### Minimum direct gap and ionisation energy of sheets that contain lead

Each row of the table belongs to one of 9 sheets that contain lead and gives minimum direct gap and ionisation energy, calculated with r2SCAN+rVV10 in VASP.

| crystal | form | minimum direct gap (eV) | ionisation energy (eV) |
|---|---|---|---|
| PbBr2 | single layer | 3.6 | 7.3 |
| PbIF | single layer | 3.1 | 6.9 |
| PbI2 | 2 layers | 2.9 | 6.5 |
| PbBi2Te4 | single layer | 1.5 | 5.6 |
| PbPTe3 | 2 layers | 1.4 | 5.3 |
| PbSb2Te4 | 2 layers | 0.6 | 4.9 |
| PbSe | 3 layers | 1.3 | 4.6 |
| Pb2TeSe | single layer | 1.2 | 4.5 |
| SnPbO2 | 2 layers | 1.6 | 4.4 |

- Crystals with a larger minimum direct gap mostly have a higher ionisation energy as well, though not without exceptions.
- SnPbO2 runs against this: its minimum direct gap is larger than that of PbSb2Te4 (1.6 eV against 0.6 eV), yet its ionisation energy, 4.4 eV, is lower than the 4.9 eV of PbSb2Te4.
- Of the crystals in the table, PbBr2 has the highest ionisation energy, 7.3 eV, and SnPbO2 the lowest ionisation energy, 4.4 eV.